The table below lists density, elastic constant C12 and Young's modulus for 9 crystals of space group R32, all calculated with MACE-MPA-0 in MACE 0.3.16.

| crystal | density (g/cm³) | C12 (GPa) | Young's modulus (GPa) |
|---|---|---|---|
| SrSc2B2O7 | 2.535 | 47 | 53.1 |
| LaSc2BO6 | 4.531 | 118 | 106.2 |
| ZnSiO3 | 5.119 | 192 | 206.9 |
| GaInO3 | 6.686 | 148 | 189.5 |
| Ta2CuAgO6 | 8.771 | 129 | 196.2 |
| LiCuPt2O6 | 8.785 | 168 | 130.0 |
| PtRh5B6 | 10.392 | 275 | 259.6 |
| Pd5Sn | 11.113 | 139 | 102.4 |
| IrRu5 | 13.820 | 220 | 561.3 |

- The highest density in the table belongs to IrRu5 at 13.820 g/cm³, and the lowest to SrSc2B2O7 at 2.535 g/cm³.
- In general, a higher elastic constant C12 comes with a higher density in this table.
- ZnSiO3 goes against this: its elastic constant C12 is higher than that of Pd5Sn (192 GPa against 139 GPa), yet its density is lower, 5.119 g/cm³ against 11.113 g/cm³.
- Averaged over the 6 crystals that contain oxygen, the density is 6.071 g/cm³, compared with 11.775 g/cm³ for the rest.